The table lists the surface energy and mean nearest-neighbour distance of 8 films that contain titanium, calculated with MACE-MPA-0 in MACE.

```
crystal          crystal structure    film  surface energy (J/m²)  mean nearest-neighbour distance (Å)
HfTiGa2As2(100)                 C2   6.7 Å                    1.1                                 2.69
TiSi(010)                     Cmmm   4.1 Å                    1.2                                 2.58
ZrTiSi2(100)                Pmn2_1   5.5 Å                    1.9                                 2.51
Ti2Ni(111)            antifluorite  13.5 Å                    1.4                                 2.50
ZrTiNbN3(010)                 Imm2   8.8 Å                    1.2                                 2.14
TiTaC2(11-20)                 R-3m   7.7 Å                    3.1                                 2.11
TiTaNbC3(010)                 Imm2   4.4 Å                    2.0                                 2.09
Ti2C(110)                    Fd-3m   8.6 Å                    2.1                                 2.08
```

Crystals with a higher surface energy tend to have a smaller mean nearest-neighbour distance, though not without exception. ZrTiSi2(100) and ZrTiNbN3(010) depart from this pattern. The surface energy is higher for ZrTiSi2(100) (1.9 J/m²) than for ZrTiNbN3(010) (1.2 J/m²), yet the mean nearest-neighbour distance of ZrTiSi2(100), at 2.51 Å, is larger than the 2.14 Å found for ZrTiNbN3(010).